# Crystals of space group Imm2: volume per atom and maximum zone-centre phonon frequency without LO shift

Take 19 crystals of space group Imm2. Their volume per atom and maximum zone-centre phonon frequency without LO shift were worked out with PBEsol in VASP 6.6.1, and that is what the table shows.

| crystal | volume per atom (Å³) | max. phonon at Γ, no LO shift (cm⁻¹) |
|---|---|---|
| AgNO2 | 13.31 | 1293 |
| P3N5 | 9.32 | 1164 |
| CaSc2TiO6 | 12.03 | 700 |
| In2BAsP2 | 20.77 | 698 |
| Al2B3As2P3 | 15.64 | 687 |
| YScBN3 | 11.60 | 676 |
| Al3P2N | 16.45 | 655 |
| LaScInN3 | 14.44 | 491 |
| AlGa2As2N | 18.01 | 485 |
| Al2Se2S | 23.65 | 477 |
| SiGe5 | 22.24 | 386 |
| MgCd2S3 | 23.99 | 340 |
| Al4GaSb5 | 29.20 | 318 |
| In3Sb2P | 31.27 | 300 |
| Mg3Te2Se | 30.78 | 281 |
| TaNbAs2 | 17.12 | 274 |
| MgZnHg3Te5 | 32.95 | 267 |
| GaIn2BiSb2 | 33.66 | 193 |
| Cs2SnI4Br2 | 40.87 | 186 |

If you run down the column, Cs2SnI4Br2 has the largest volume per atom at 40.87 Å³, and P3N5 has the smallest at 9.32 Å³. If you sort by maximum zone-centre phonon frequency without LO shift, the volumes per atom tend to drop as you go, so a higher maximum zone-centre phonon frequency without LO shift mostly goes with a smaller volume per atom. Compare In2BAsP2 with LaScInN3. The maximum zone-centre phonon frequency without LO shift is higher for In2BAsP2 (698 cm⁻¹ against 491 cm⁻¹), but the volume per atom of In2BAsP2 is larger (20.77 Å³ against 14.44 Å³). Another exception shows up when you put Al2Se2S next to TaNbAs2. The maximum zone-centre phonon frequency without LO shift of Al2Se2S is higher, 477 cm⁻¹ to 274 cm⁻¹, while its volume per atom is larger, 23.65 Å³ to 17.12 Å³.